## Table of maximum shift of a host atom and defect formation energy for point defects in crystals that contain titanium

The table covers 17 point defects in crystals that contain titanium. Their maximum shift of a host atom and defect formation energy were not measured but calculated, using PBEsol as implemented in Quantum ESPRESSO.

```
crystal	crystal structure	defect	max. shift of a host atom (Å)	defect formation energy (eV)
TiB2	P6/mmm	Ti vacancy, cell of 23 atoms	0.01	5.944
TiNbRu2	Heusler	Ti-on-Ru antisite, cell of 32 atoms	0.03	-0.273
Ti2AlCu	Pmmm	Cu-on-Al antisite, cell of 32 atoms	0.03	0.816
Ba2ZrTiO6	Fm-3m	Ba vacancy, cell of 39 atoms	0.08	8.828
TiAlNi2	Heusler	Al-on-Ni antisite, cell of 32 atoms	0.08	0.910
Ti3Al5	Pmmm	Al vacancy (site 2 of 4), cell of 31 atoms	0.09	1.977
MgTiO3	C2/m	O vacancy (5-fold site), cell of 29 atoms	0.10	6.067
Ba2SrTi3O9	P4mm	Ba vacancy (site 1 of 2), cell of 29 atoms	0.10	8.945
Ti3NbO8	Pmm2	O vacancy (site 5 of 6), cell of 23 atoms	0.17	5.462
TiRuO4	P-42_1m	Ru vacancy, cell of 23 atoms	0.23	4.287
BaTi2PbO6	I4mm	Li interstitial, cell of 31 atoms	0.30	0.020
TiZnO3	R-3	Li interstitial, cell of 41 atoms	0.33	-0.283
BaTiSi3O9	P-6c2	Ti interstitial, cell of 29 atoms	0.35	3.935
Ti2SiC	Pmm2	Ti vacancy (12-fold site), +0.8% biaxial strain in the (001) plane, cell of 31 atoms	0.37	2.609
ZrTiO4	Pnc2	Ti vacancy, cell of 23 atoms	0.60	15.774
ZrHf3Ti2N6	P2/m	C interstitial, cell of 25 atoms	1.30	4.090
HfTiSi2O8	P3	Si vacancy (site 2 of 2), cell of 35 atoms	1.94	13.429
```

The maximum shift of a host atom and the defect formation energy showed no clear relation in this table. The largest maximum shift of a host atom in the table belonged to the Si vacancy in HfTiSi2O8 (1.94 Å), the smallest to the Ti vacancy in TiB2 (0.01 Å).